Here 11 crystals that contain selenium are listed with elastic constant C33 and maximum zone-centre phonon frequency without LO shift. These values were calculated in CP2K 2026.2 with PBE+D3.

```
crystal	C33 (GPa)	max. phonon at Γ, no LO shift (cm⁻¹)
BiSbTe2Se (R3m)	21.9	172.8
Bi2Se3 (R-3m)	33.1	177.9
InSe (P6_3/mmc)	96.0	224.3
Hg3TeSeS (P3m1)	73.7	235.7
Cd3TeSeS (P3m1)	76.5	262.5
In2SeS (P-6m2)	41.8	270.0
Sn2TeSeS2 (P3m1)	25.1	297.8
Al2TeSe2 (R-3m)	40.3	352.3
LiIn2AgSe4 (I-4)	54.6	354.2
P2Se3 (R-3m)	34.5	362.8
SrLi4Se2I2 (P4/mmm)	34.9	419.8
```

Of the crystals in the table, SrLi4Se2I2 has the highest maximum zone-centre phonon frequency without LO shift, at 419.8 cm⁻¹. The lowest maximum zone-centre phonon frequency without LO shift belongs to BiSbTe2Se, at 172.8 cm⁻¹. No clear link between the elastic constant C33 and the maximum zone-centre phonon frequency without LO shift appears in these data.